Here we give the density and lattice parameter a of 15 crystals of the NiAs type. The values come from PBE+D3(BJ) calculations in CP2K 2026.2. The mean atomic mass comes from the formula alone, not from the calculations.

| crystal | density (g/cm³) | a (Å) | mean atomic mass (u) |
|---|---|---|---|
| AuSn | 11.329 | 4.373 | 157.84 |
| BiSb | 8.527 | 4.356 | 165.37 |
| InN | 8.047 | 3.283 | 64.41 |
| GaN | 7.044 | 2.995 | 41.87 |
| CdSe | 6.883 | 4.007 | 95.69 |
| InTe | 6.700 | 4.266 | 121.21 |
| ZnSe | 6.354 | 3.772 | 72.18 |
| CdS | 5.823 | 3.840 | 72.23 |
| InP | 5.784 | 3.834 | 72.90 |
| GaP | 4.986 | 3.568 | 50.35 |
| ZnS | 4.975 | 3.583 | 48.72 |
| AlAs | 4.723 | 3.734 | 50.95 |
| AlN | 4.062 | 2.827 | 20.49 |
| AlP | 3.076 | 3.553 | 28.98 |
| CaSi | 2.353 | 3.522 | 34.08 |

Of all crystals here, AuSn has the largest lattice parameter a. Its value is 4.373 Å. The smallest lattice parameter a belongs to AlN, with 2.827 Å. As a rule, the mean atomic mass is higher where the lattice parameter a is larger. The rule does not always hold. Compare ZnS and InN: lattice parameter a 3.583 Å and 3.283 Å, mean atomic mass 48.72 u and 64.41 u. Here the crystal with the larger lattice parameter a has the lower mean atomic mass, against the trend. A further case does not fit either. For AlP the lattice parameter a is 3.553 Å, and for GaN it is 2.995 Å. The lattice parameter a of AlP is therefore larger. Its mean atomic mass, however, is lower: 28.98 u for AlP and 41.87 u for GaN. The lattice parameter a averages 3.035 Å over the 3 crystals that contain nitrogen. Over the other crystals it averages 3.867 Å.